Calculated values of maximum gap near the Fermi level, distance to the site's neighbours and change in volume per atom for a set of point defects in crystals that contain vanadium

This table collects 9 point defects in crystals that contain vanadium. Their maximum gap near the Fermi level, distance to the site's neighbours and change in volume per atom were calculated with the unnamed code at the PBEsol level.

```
crystal  crystal structure                      defect  max. gap near the Fermi level (eV)  mean distance to neighbours (Å)  change in volume (%)
VAg3O4                C2/c  Cl-doped, cell of 32 atoms                                0.60                             2.26                 3.816
LaVO4               P2_1/c   S-doped, cell of 24 atoms                                2.72                             2.10                 3.734
ScVO4               I4_1/a  Bi-doped, cell of 24 atoms                                1.73                             2.01                 4.031
Ta3VO10               Amm2  Hf-doped, cell of 42 atoms                                1.79                             2.01                 2.340
Sr3V2O8               R-3m                      25% Sn                                3.22                             1.93                 3.022
CaV2O6                C2/m  Nb-doped, cell of 27 atoms                                2.81                             1.93                 2.458
NbVO5                   Cc                        5% N                                0.90                             1.83                 0.495
BiVO4             I4_1/amd   W-doped, cell of 36 atoms                                2.60                             1.77                 2.031
V2O5                  Pmmn  As-doped, cell of 28 atoms                                1.30                             1.75                 0.918
```

The change in volume per atom spans from 0.495 % for NbVO5 with 5% N up to 4.031 % for Bi-doped ScVO4. Crystals with a larger change in volume per atom tend to have a larger distance to the site's neighbours as well, though not in every case. An example that goes the other way: the change in volume per atom of Sr3V2O8 with 25% Sn (3.022 %) is larger than that of Hf-doped Ta3VO10 (2.340 %), and still Sr3V2O8 with 25% Sn has a smaller distance to the site's neighbours, 1.93 Å compared with 2.01 Å.